## The basal-plane Drude plasma energy and basal-plane product of resistivity and mean free path of crystals that contain iron

The table below collects the basal-plane Drude plasma energy and basal-plane product of resistivity and mean free path of 6 crystals that contain iron, all of which were calculated with PBEsol in GPAW.

| crystal | structure | basal-plane Drude plasma energy (eV) | basal-plane product of resistivity and mean free path (×10⁻¹⁶ Ω m²) |
|---|---|---|---|
| LaFeGe3 | I4mm | 2.7 | 25.554 |
| Al3Fe2Ni | P-3m1 | 4.2 | 12.241 |
| AlFe | CsCl type | 5.9 | 5.998 |
| FeAg | P4/mmm | 6.6 | 7.083 |
| FePt | P4/mmm | 6.8 | 6.830 |
| FeRu | WC type | 7.3 | 4.932 |

Within this set, LaFeGe3 has the largest basal-plane product of resistivity and mean free path, at 25.554 ×10⁻¹⁶ Ω m², whereas FeRu has the smallest basal-plane product of resistivity and mean free path, at 4.932 ×10⁻¹⁶ Ω m². The basal-plane Drude plasma energy and the basal-plane product of resistivity and mean free path tend to run in opposite directions here: a higher basal-plane Drude plasma energy usually goes together with a smaller basal-plane product of resistivity and mean free path. FeAg runs against this tendency: its basal-plane Drude plasma energy of 6.6 eV is higher than that of AlFe (5.9 eV), yet its basal-plane product of resistivity and mean free path, 7.083 ×10⁻¹⁶ Ω m², is larger than the 5.998 ×10⁻¹⁶ Ω m² found for AlFe.